# Calculated volume per atom and formation energy of crystals of four elements

We calculated the volume per atom and formation energy for 13 crystals of four elements and collected the results in the table below. The method was r2SCAN, and the program was the unnamed code. The mean atomic mass in the table was not a result of the calculations. It followed directly from the chemical formula.

```
crystal             volume per atom (Å³)  mean atomic mass (u)  formation energy (eV/atom)
Be3HgTe2S2 (R3m)                   21.30                  68.4                     −0.5018
ScZn2Te3H (P-6m2)                  20.68                  79.9                     −0.5386
La2Pd4AsP3 (Amm2)                  18.14                  87.1                     −1.0699
LaY2Cu3O6 (C2/m)                   16.20                  50.3                     −2.5576
Zr2Pt3Ir3B2 (P4mm)                 14.88                 136.6                     −0.6906
AlAgRhRu (F-43m)                   14.43                  84.7                     −0.0503
TiTaAlC (P6_3mc)                   14.01                  67.0                     −0.7663
KHf2FeO6 (Amm2)                    13.79                  54.8                     −2.7304
Ti3Ta3Al2C4 (P3m1)                 13.02                  65.7                     −0.8312
Al5InPN5 (P3m1)                    12.55                  29.2                     −1.0588
HfTiSnN3 (I4mm)                    11.71                  64.5                     −0.8985
TiCrSiC3 (P3m1)                    11.54                  27.3                     −0.0207
ZnSi2SnO7 (C2)                     11.29                  32.0                     −2.4321
```

Looking down the volume per atom column, we found the largest value for Be3HgTe2S2 (21.30 Å³) and the smallest for ZnSi2SnO7 (11.29 Å³). The volume per atom and the mean atomic mass tended to move together. Crystals whose volume per atom was larger mostly had a mean atomic mass that was higher. The trend did not hold for every pair. Be3HgTe2S2 had the larger volume per atom (21.30 Å³ against 14.88 Å³), yet its mean atomic mass (68.4 u) was lower than that of Zr2Pt3Ir3B2 (136.6 u). Among the crystals, 4 contain titanium. Their mean volume per atom was 12.57 Å³, while the others had a mean volume per atom of 15.92 Å³.